The values in this table come from PBE calculations in VASP 6.6.1 and cover the minimum optical phonon frequency, mean nearest-neighbour distance and effective hole mass of 7 crystals that contain gallium.

```
crystal            min. optical phonon at Γ (cm⁻¹)  mean nearest-neighbour distance (Å)  hole mass (mₑ)
ScAlGa2N4 (R3m)                             110.61                                2.127           0.685
Ga3InN4 (Pm)                                102.30                                1.986           0.299
AlGa2As2P (I-4m2)                            80.50                                2.440           0.157
Al2GaAs3 (I-4m2)                             79.96                                2.482           0.167
GaAlSb2 (Pmn2_1)                             52.68                                2.692           0.075
AlGa5As2P4 (P3m1)                            41.57                                2.375           0.173
AlGa2BN4 (Pm)                              -125.73                                1.754           0.587
```

Where the mean nearest-neighbour distance is larger, the effective hole mass is mostly smaller. ScAlGa2N4 departs from this tendency: its mean nearest-neighbour distance is larger than that of Ga3InN4 (2.127 Å against 1.986 Å), yet its effective hole mass is larger (0.685 mₑ against 0.299 mₑ). Negative entries in the phonon table represent imaginary frequencies. Any such mode indicates that the structure, as given, is not stable.